# Calculated minimum direct gaps for crystals that contain sulfur

Here we look at 6 crystals that contain sulfur. The table shows their minimum direct gaps. We calculated these values with r2SCAN0, using VASP. The structures used here were not relaxed with the same method. They were relaxed beforehand with rev-vdW-DF2. Note the mean atomic mass in the table. It depends only on the formula and is not a calculation result.

```
crystal     structure  mean atomic mass (u)  minimum direct gap (eV)
WMoTe3S          Imm2                 115.8                      1.4
Ge2SeS         Pmn2_1                  64.1                      2.6
Mn2P2Se3S3         R3                  50.5                      3.3
Pb2SeS         Pmn2_1                 131.4                      1.7
AsS              C2/c                  53.5                      3.1
MnPS3            C2/m                  36.4                      3.9
```

Now compare the minimum direct gap with the mean atomic mass. Crystals with a larger minimum direct gap mostly have a lower mean atomic mass. This is a tendency, not a strict rule. Here is one exception. The minimum direct gap of Pb2SeS is 1.7 eV, and that of WMoTe3S is 1.4 eV. So Pb2SeS has the larger minimum direct gap. But the mean atomic mass of Pb2SeS is higher: 131.4 u, compared with 115.8 u for WMoTe3S.